Crystals of space group Pmm2: Poisson's ratio, formation energy and Young's modulus

For 9 crystals of space group Pmm2, we calculated the Poisson's ratio, formation energy and Young's modulus with PBEsol in VASP 6.6.1, and the results are listed in the table.

| crystal | Poisson's ratio | formation energy (eV/atom) | Young's modulus (GPa) |
|---|---|---|---|
| Al2SbP | 0.2720 | −0.29 | 90.95 |
| Ga4Sb3P | 0.2503 | −0.16 | 85.55 |
| Al4Sb3P | 0.2739 | −0.19 | 81.18 |
| NaZn2TlF6 | 0.3409 | −2.27 | 72.63 |
| Zn4Te3Se | 0.2985 | −0.45 | 64.52 |
| In4Sb3P | 0.2921 | −0.08 | 58.72 |
| ZnCdTeSe | 0.3346 | −0.47 | 50.63 |
| Mg3CdSeS3 | 0.3606 | −1.18 | 46.95 |
| Mg3CdTeSeS2 | 0.3621 | −1.01 | 41.27 |

In most cases, going to a crystal with a higher Poisson's ratio brings a lower Young's modulus. A counterexample is NaZn2TlF6, which has a higher Poisson's ratio than In4Sb3P (0.3409 against 0.2921) and still a Young's modulus that is higher (72.63 GPa against 58.72 GPa).

Not every crystal in this list is necessarily one that can be made. Calculations like these do not decide that, and some of the crystals exist only on paper.